The table lists the calculated maximum atomic spin moment and degree of spin polarisation near the Fermi level of 7 crystals of space group P4/mmm, obtained with rSCAN in VASP 6.6.1. Structural relaxation preceded the calculations and was done with PBEsol. Unlike the other quantities, the mean atomic mass is taken from the formula rather than calculated.

```
crystal    max. spin moment of an atom (μB)  mean atomic mass (u)  degree of spin polarisation (%)
Al2CoIr                               0.560                 76.28                             39.9
Mn6InSnC2                             2.898                 58.72                             40.3
Sr2ZrOsO6                             1.478                 55.27                             73.8
Mn6GaSnC2                             2.838                 54.21                             35.3
Mn3Al5Ag2                             2.739                 51.55                             18.5
Mn6SiSnC2                             2.511                 50.04                             28.0
Mn6AlSnC2                             2.762                 49.93                             22.6
```

The degree of spin polarisation near the Fermi level broadly follows the mean atomic mass: crystals whose mean atomic mass is higher mostly have a higher degree of spin polarisation near the Fermi level. Al2CoIr departs from this: its mean atomic mass is higher than that of Sr2ZrOsO6 (76.28 u against 55.27 u), yet its degree of spin polarisation near the Fermi level is lower (39.9 % against 73.8 %). The series Mn6AlSnC2 22.6 %, Mn6GaSnC2 35.3 %, Mn6InSnC2 40.3 %, differing by one element down a group, shows a degree of spin polarisation near the Fermi level rising at every step.